## Density, formation energy and mean nearest-neighbour distance calculated for crystals that contain tin

For 20 crystals that contain tin we have calculated the density, formation energy and mean nearest-neighbour distance with revTPSS, using VASP 6.6.1, and the results are collected in the following table. The mean atomic mass in the table is not a result of the calculations. It follows directly from the formula.

```
crystal            density (g/cm³)  formation energy (eV/atom)  mean atomic mass (u)  mean nearest-neighbour distance (Å)
Ba2ZrSnO6 (Fm-3m)            6.589                     -2.8609                 58.06                               2.2594
ZrTiSn2O6 (P4mm)             5.832                     -2.3870                 47.25                               2.0435
Ge2SnO6 (C2/c)               5.008                     -1.6304                 40.00                               1.7859
PtSn (NiAs type)            13.084                     -0.6212                156.90                               2.7288
SnPb4S5 (I4/mmm)             7.107                     -0.5431                110.78                               2.9303
SnSe (rock salt)             6.111                     -0.4917                 98.84                               2.9947
SnPb4Te4Se (R3m)             7.839                     -0.4093                153.69                               3.1735
NaSnSb (P4/nmm)              4.473                     -0.1591                 87.82                               3.0746
SnAs (rock salt)             6.852                     -0.1387                 96.82                               2.8628
SnP (rock salt)              5.859                     -0.0853                 74.84                               2.7682
AgSn (CsCl type)             8.900                      0.0182                113.29                               3.0168
GeSn (wurtzite)              5.504                      0.0312                 95.67                               2.6534
Ge5Sn3 (P-43m)               5.433                      0.0315                 89.91                               2.5669
Ge4Sn (I-4m2)                5.337                      0.0316                 81.85                               2.5356
Sn3N4 (Fd-3m)                7.322                      0.0441                 58.88                               2.1307
SiSn7 (P-43m)                5.418                      0.0631                107.38                               2.7144
InSn (NiAs type)             6.886                      0.0843                116.76                               3.0488
Si5Sn (P3m1)                 3.213                      0.1122                 43.19                               2.3869
GeSnPb2 (P-4m2)              7.107                      0.3120                151.44                               2.8152
Ge2Sn3C3 (R3m)               6.260                      0.6815                 67.18                               2.1692
```

If one sorts the table by density, the formation energy shows no clear pattern along the list. For ZrTiSn2O6 the density is 5.832 g/cm³, for SnP it is 5.859 g/cm³, hardly different. The formation energy of the two, -2.3870 eV/atom and -0.0853 eV/atom, differs clearly. The 3 crystals that contain oxygen have a mean formation energy of -2.2928 eV/atom, the others one of -0.0611 eV/atom.